For 15 films with (101) faces, the density of states near the Fermi level and net spin moment per atom were calculated with r2SCAN using VASP, and the table gives the results. Structures come from a prior relaxation with PBEsol.

```
crystal	crystal structure	film	DOS within 0.2 eV of the Fermi level (states/eV per atom)	net moment per atom (μB)
SrCo2P2(101)	I4/mmm	10.6 Å	0.543	0.026
FeSn2(101)	I4/mcm	8.1 Å	0.551	0.758
MnAl(101)	P4/mmm	12.8 Å	0.571	1.385
NbVIr2(101)	–	9 Å, V at the surface	0.791	0.390
CsFe2As2(101)	I4/mmm	3.6 Å	0.646	0.879
FeBi2(101)	I4/mcm	8.7 Å	0.720	0.883
SrCo2As2(101)	I4/mmm	7.4 Å	0.431	0.055
Ti2Co(101)	I4/mmm	11.3 Å	0.715	0.220
BaMn2Sb2(101)	I4/mmm	8.4 Å	0.405	1.337
LaMn2Si2(101)	I4/mmm	7.4 Å	0.538	1.081
NbMnIr2(101)	–	9 Å, Mn at the surface	0.781	0.857
BaCo2As2(101)	I4/mmm	3.7 Å	0.645	0.592
CaCo2As2(101)	I4/mmm	11.0 Å	0.639	0.273
LaCo2P2(101)	I4/mmm	3.5 Å	0.748	0.319
MnSn2(101)	I4/mcm	6.2 Å	0.585	1.003
```

Across the table, the net spin moment per atom says little about the density of states near the Fermi level. The density of states near the Fermi level ranges from 0.405 states/eV per atom for BaMn2Sb2(101) to 0.791 states/eV per atom for NbVIr2(101).